For 9 films with (11-20) faces, the density of states near the Fermi level and work function below were calculated with LDA in GPAW. Geometries were relaxed with r2SCAN in a preceding step.

| crystal | crystal structure | film | DOS within 0.2 eV of the Fermi level (states/eV per atom) | work function (eV) |
|---|---|---|---|---|
| TaNbC(11-20) | P3m1 | 4.7 Å | 0.9 | 3.790 |
| ZrBeB(11-20) | P-6m2 | 5.1 Å | 0.5 | 4.086 |
| AlCu(11-20) | WC type | 6.9 Å | 0.3 | 4.355 |
| NbP(11-20) | WC type | 9.9 Å | 0.6 | 4.356 |
| ZrTi2(11-20) | P-6m2 | 7.0 Å | 2.0 | 4.386 |
| NbGe2(11-20) | P6_222 | 10.7 Å | 0.5 | 4.411 |
| MoP(11-20) | WC type | 9.6 Å | 0.9 | 4.813 |
| Ag2F(11-20) | CdI2 type | 5.9 Å | 0.2 | 5.102 |
| PtRu(11-20) | WC type | 6.9 Å | 1.6 | 5.332 |

The largest work function belongs to PtRu(11-20), the smallest to TaNbC(11-20). Across these entries, work function and density of states near the Fermi level vary without a clear connection. Mean work function: 4.186 eV for the 3 crystals that contain niobium, 4.679 eV for the rest.